### Computed values of volume per atom and formation energy for crystals that contain silicon

Calculations with r2SCAN in VASP 6.6.1 were carried out for 13 crystals that contain silicon. The table gives the resulting volume per atom and formation energy. The mean atomic mass is not a product of the calculations. It is fixed by the chemical formula.

| crystal | structure | mean atomic mass (u) | volume per atom (Å³) | formation energy (eV/atom) |
|---|---|---|---|---|
| Si5Ge2Sn | Amm2 | 51 | 22.39 | 0.077 |
| Si3As4 | Fd-3m | 55 | 19.84 | 0.147 |
| Si2Sn3Pb3 | P3m1 | 129 | 33.66 | 0.279 |
| Mg2Cu3Si | P6_3/mmc | 45 | 13.97 | -0.248 |
| Ti2SiGe3 | C222 | 57 | 15.36 | -0.415 |
| Mg2TiSiO6 | R-3 | 22 | 9.50 | -3.110 |
| WMoSi4 | Cmme | 65 | 13.41 | -0.384 |
| TiTa2MoSi4 | Pmm2 | 77 | 15.34 | -0.288 |
| Si7Ge3Sn4 | Imm2 | 64 | 24.48 | 0.121 |
| Si4Ge7Sn3 | R3m | 70 | 24.42 | 0.086 |
| Hf6VSiC4 | P-6m2 | 100 | 14.73 | -0.831 |
| Ta10Si3Ge3 | Fmm2 | 132 | 16.19 | -0.513 |
| Mg3SiS | Imma | 27 | 21.42 | -0.545 |

The volume per atom ranges from 9.50 Å³ for Mg2TiSiO6 to 33.66 Å³ for Si2Sn3Pb3. In most cases, a crystal with a larger volume per atom also has a higher formation energy. Comparing Mg3SiS with Mg2Cu3Si gives a counterexample. The volume per atom is larger for Mg3SiS (21.42 Å³ against 13.97 Å³), while the formation energy is lower (-0.545 eV/atom against -0.248 eV/atom). Averaged over the 4 crystals that contain tin, the volume per atom is 26.24 Å³. For the others the average is 15.53 Å³.